For 10 point defects in crystals that contain silicon, the gap between filled and empty levels and maximum atomic spin moment were calculated with PBE using GPAW, and the results are collected in the table below.

| crystal | crystal structure | defect | gap between filled and empty levels (eV) | max. spin moment of an atom (μB) |
|---|---|---|---|---|
| FeSi | P2_13 | Si vacancy, cell of 31 atoms | 0.00 | 1.1 |
| Zr2TiSiO8 | I-4m2 | Nb-doped, cell of 36 atoms | 0.42 | 0.6 |
| ZrHfSi2O8 | I-4 | F-doped, cell of 24 atoms | 0.02 | 0.4 |
| TiSi2O6 | C2 | 16.7% P | 0.75 | 0.3 |
| SiSnC2 | P3m1 | 16.7% Bi | 0.12 | 0.2 |
| Si3N4 | P6_3/m | 6.25% C | 0.41 | 0.2 |
| Si2GeN4 | P2_1/m | 6.25% C | 0.43 | 0.2 |
| SiO2 | P1 | Al-doped, cell of 48 atoms | 0.10 | 0.2 |
| MgSiN2 | R3m | O-doped, cell of 28 atoms | 0.09 | 0.2 |
| SiC | zinc blende | Si vacancy, cell of 31 atoms | 0.00 | 0.1 |

There is no evident relation in this table between the gap between filled and empty levels of a crystal and its maximum atomic spin moment.